Ionisation energy, minimum direct gap and electron affinity of sheets that contain indium

Calculated values of the ionisation energy, minimum direct gap and electron affinity for 9 sheets that contain indium are summarized below. The calculations used HSE06 as implemented in VASP 6.6.1. Prior to these calculations, the structures were relaxed with PBE+D3(BJ).

| crystal | form | ionisation energy (eV) | minimum direct gap (eV) | electron affinity (eV) |
|---|---|---|---|---|
| InAgI4 | single layer | 6.3 | 1.878 | 4.65 |
| InClO | single layer | 8.7 | 4.389 | 4.58 |
| InS | 2 layers | 6.6 | 2.339 | 4.30 |
| InSe | turned 180°, Se over Se | 6.2 | 2.035 | 4.21 |
| InAgCl4 | single layer | 7.6 | 3.513 | 4.11 |
| GaInSeS | single layer | 6.4 | 2.278 | 4.11 |
| InTe | turned 180°, Te over In | 5.4 | 1.701 | 3.85 |
| InCuTe2 | 3 layers | 4.8 | 1.079 | 3.76 |
| GaInTe2 | single layer | 5.8 | 2.268 | 3.60 |

In general, the ionisation energy is higher where the electron affinity is larger, with some exceptions. Compared with InAgCl4, InAgI4 has a larger electron affinity (4.65 eV versus 4.11 eV) but an ionisation energy that is lower (6.3 eV versus 7.6 eV), contrary to the general tendency. Of all entries, InAgI4 shows the largest electron affinity and GaInTe2 the smallest, at 4.65 eV and 3.60 eV respectively. The 3 crystals that contain tellurium have a mean electron affinity of 3.74 eV, the others one of 4.33 eV.